Here are 12 crystals of space group Pna2_1 that contain nitrogen. Their volume per atom and lattice parameter c were calculated with MACE-MPA-0 in MACE. The mean atomic mass is not a computed result, it follows from the formula.

| crystal | mean atomic mass (u) | volume per atom (Å³) | c (Å) |
|---|---|---|---|
| MgSnN2 | 42.76 | 14.36 | 5.5581 |
| GaInN2 | 53.14 | 13.70 | 5.5065 |
| InAlN2 | 42.45 | 13.00 | 5.4141 |
| ScGaN2 | 35.67 | 13.04 | 5.2808 |
| ZnGeN2 | 41.51 | 11.84 | 5.2603 |
| MgGeN2 | 31.24 | 12.20 | 5.2470 |
| GaAlN2 | 31.18 | 11.18 | 5.1545 |
| ScAlN2 | 24.99 | 12.38 | 5.0918 |
| ZnSiN2 | 30.37 | 10.63 | 5.0757 |
| MnSiN2 | 27.76 | 11.09 | 5.0643 |
| MgSiN2 | 20.10 | 10.86 | 5.0218 |
| BeSiN2 | 16.28 | 8.51 | 4.6966 |

MgSnN2 has the largest lattice parameter c (5.5581 Å), BeSiN2 the smallest (4.6966 Å). A higher mean atomic mass usually goes with a larger lattice parameter c. GaInN2 breaks the pattern relative to MgSnN2, with a higher mean atomic mass (53.14 u vs 42.76 u) but a smaller lattice parameter c (5.5065 Å vs 5.5581 Å). Going down the group (MgSiN2 5.0218 Å, MgGeN2 5.2470 Å, MgSnN2 5.5581 Å), the lattice parameter c rises at each step.